Computed Fermi velocity and volume per atom of crystals that contain cobalt

This table holds 15 crystals that contain cobalt. Its columns give the Fermi velocity and volume per atom. All values came from PBE calculations in CP2K.

| crystal | structure | mean Fermi velocity (×10⁵ m/s) | volume per atom (Å³) |
|---|---|---|---|
| Ga2Co | P4/mmm | 4.990 | 14.654 |
| CoMo | P4/mmm | 5.193 | 12.995 |
| CoMo | WC type | 3.723 | 13.383 |
| CoMoSi | half-Heusler | 1.853 | 14.222 |
| CoSi | NiAs type | 5.239 | 12.400 |
| CoPdSiGe | Pmm2 | 3.357 | 13.833 |
| CrCo | P4/mmm | 3.790 | 10.839 |
| AlCoIrW | P4mm | 4.488 | 13.336 |
| FeCoN2 | P-4m2 | 3.202 | 9.547 |
| CoN | zinc blende | 4.820 | 9.648 |
| Ti2CoCu | Pm | 2.189 | 13.811 |
| TiCoCuPt | Pmmm | 3.356 | 13.291 |
| Co2Si | antifluorite | 2.946 | 12.213 |
| CoSnN2 | P3m1 | 3.205 | 13.476 |
| CoNiSi2 | P4/mmm | 3.839 | 11.002 |

We looked for a link between Fermi velocity and volume per atom. The table showed none that was clear. Of all the crystals, Ga2Co reached the largest volume per atom: 14.654 Å³. FeCoN2 had the smallest volume per atom: 9.547 Å³. The results did not tell us which crystals can be made. Some of them exist only on paper.